**Table of densities of states near the Fermi level: crystals of two elements**

Using VASP at the LAK level, I obtained the densities of states near the Fermi level of 14 crystals of two elements, as listed below. The geometries come from a prior relaxation with PBEsol. The mean atomic mass is not a result of my calculations. It follows directly from the formula.

```
crystal           DOS within 0.2 eV of the Fermi level (states/eV per atom)  mean atomic mass (u)
Nb2C (CdI2 type)                                                      0.283                  65.9
OsO2 (rutile)                                                         0.337                  74.1
WSi2 (P6/mmm)                                                         0.394                  80.0
NiS (R3m)                                                             0.428                  45.4
NbN (rock salt)                                                       0.453                  53.5
AuPb4 (Ccce)                                                          0.475                 205.2
CaPt5 (P6/mmm)                                                        0.546                 169.2
V3Rh (Pm-3n)                                                          0.632                  63.9
V2W3 (C2/m)                                                           0.659                 130.7
TaMo4 (R-3m)                                                          0.752                 113.0
Ta2Co (I4/mcm)                                                        0.828                 140.3
Ti2Al3 (R-3m)                                                         0.922                  35.3
Ti3Pb (P6_3/mmc)                                                      0.978                  87.7
V3Au (Pm-3n)                                                          1.431                  87.4
```

I looked for a connection between the mean atomic mass and the density of states near the Fermi level but see none that is clear. The density of states near the Fermi level ranges from 0.283 states/eV per atom for Nb2C up to 1.431 states/eV per atom for V3Au.